**Formation energy, volume per atom and density of crystals that contain tin**

For 12 crystals that contain tin we calculated the formation energy, volume per atom and density with PBE in SIESTA 5.4.2, and the results are gathered in the table below. The mean atomic mass is included for reference and is fixed by the formula, not by any calculation.

| crystal | structure | formation energy (eV/atom) | volume per atom (Å³) | density (g/cm³) | mean atomic mass (u) |
|---|---|---|---|---|---|
| Si2Ge3Sn2C | Amm2 | 0.36 | 22.6 | 4.80 | 65.44 |
| Si4GeSn2C | Pm | 0.31 | 21.9 | 4.12 | 54.30 |
| Ge3Sn4 | C2/m | 0.19 | 26.4 | 6.23 | 98.96 |
| ZnSnN2 | P3m1 | 0.05 | 14.3 | 6.15 | 53.03 |
| Zr3SnC4 | P-43m | 0.02 | 16.7 | 5.47 | 55.05 |
| Ni4Cu5Sn3 | P3m1 | −0.03 | 13.8 | 9.14 | 75.72 |
| Mg3Sn | P6_3/mmc | −0.12 | 23.0 | 3.46 | 47.91 |
| CsInSn2O6 | P4/mmm | −1.33 | 14.4 | 6.70 | 58.11 |
| WSnO5 | Amm2 | −1.78 | 14.7 | 6.19 | 54.65 |
| ZrSn3O8 | I-42m | −1.94 | 12.0 | 6.65 | 47.95 |
| HfSnO4 | P2_1/c | −2.49 | 12.9 | 7.74 | 60.20 |
| Ba2TaSnO6 | Fm-3m | −2.61 | 15.6 | 7.15 | 67.03 |

Looking at the density, the values span from 3.46 g/cm³ for Mg3Sn to 9.14 g/cm³ for Ni4Cu5Sn3. Sorting the table by volume per atom shows the density mostly falling, so crystals with a larger volume per atom usually have a lower density. The tendency does not hold for Ge3Sn4 and Si4GeSn2C. Although the volume per atom of Ge3Sn4 is larger (26.4 Å³ against 21.9 Å³), its density is higher than that of Si4GeSn2C (6.23 g/cm³ against 4.12 g/cm³). The comparison between Ge3Sn4 and Si4GeSn2C shows that volume per atom does not settle density alone. The atoms of Ge3Sn4 occupy more space, but with a mean atomic mass of 98.96 u against 54.30 u, they are heavy enough to make Ge3Sn4 the denser crystal, as density is mean atomic mass over volume per atom. The same happens with Ba2TaSnO6 and ZnSnN2: although the volume per atom of Ba2TaSnO6 is larger (15.6 Å³ compared with 14.3 Å³), the density of Ba2TaSnO6 is higher, at 7.15 g/cm³ against 6.15 g/cm³ for ZnSnN2. Because density is the mean atomic mass over the volume per atom, the heavier atoms of Ba2TaSnO6 (67.03 u on average, against 53.03 u for ZnSnN2) account for its higher density, even though each of its atoms has more room than in ZnSnN2.